For 6 crystals that contain zirconium, the maximum atomic spin moment, density of states near the Fermi level and degree of spin polarisation near the Fermi level listed here were calculated with LDA, using VASP 6.6.1. Prior to the calculations, r2SCAN was used to relax the crystal structures. Only the mean atomic mass was not calculated, since it follows directly from the formula.

| crystal | structure | mean atomic mass (u) | max. spin moment of an atom (μB) | DOS within 0.2 eV of the Fermi level (states/eV per atom) | degree of spin polarisation (%) |
|---|---|---|---|---|---|
| Sr2ZrRuO6 | I4/m | 46 | 1.37 | 0.3 | 68.2 |
| SrMgZrVO6 | F-43m | 35 | 0.76 | 0.3 | 57.1 |
| SrCaZrVO6 | F-43m | 37 | 0.69 | 0.4 | 51.7 |
| SrZrVPbO6 | F-43m | 53 | 0.82 | 0.4 | 68.7 |
| BaSrZrVO6 | F-43m | 46 | 0.80 | 0.4 | 64.3 |
| ZrRuPb2O6 | Fm-3m | 70 | 1.21 | 0.4 | 31.9 |

In general, a larger maximum atomic spin moment goes together with a higher mean atomic mass, though not in every case. An exception appears with Sr2ZrRuO6 and SrZrVPbO6. Although Sr2ZrRuO6 has the larger maximum atomic spin moment (1.37 μB against 0.82 μB), its mean atomic mass of 46 u is lower than the 53 u of SrZrVPbO6. Of the crystals listed, Sr2ZrRuO6 has the largest maximum atomic spin moment, 1.37 μB, and SrCaZrVO6 the smallest, 0.69 μB.

These calculations leave open whether all of the crystals can be made. Some of them exist only on paper.